Elemental crystals: Drude plasma energy and bulk modulus

For 9 elemental crystals, the table gives Drude plasma energy and bulk modulus as calculated with PBE in VASP 6.6.1.

| crystal | structure | Drude plasma energy (eV) | bulk modulus (GPa) |
|---|---|---|---|
| K | bcc | 4.176 | 3.66 |
| Li | hcp | 6.482 | 14.03 |
| In | bcc | 9.899 | 33.75 |
| Al | hcp | 12.835 | 75.68 |
| Ti | P6/mmm | 2.966 | 112.07 |
| Au | bcc | 9.005 | 139.49 |
| Ni | fcc | 6.964 | 195.42 |
| Ta | bcc | 8.744 | 196.46 |
| Mo | bcc | 8.533 | 260.57 |

No clear link between the Drude plasma energy and the bulk modulus can be seen here. The Drude plasma energy is highest for Al (12.835 eV) and lowest for Ti (2.966 eV).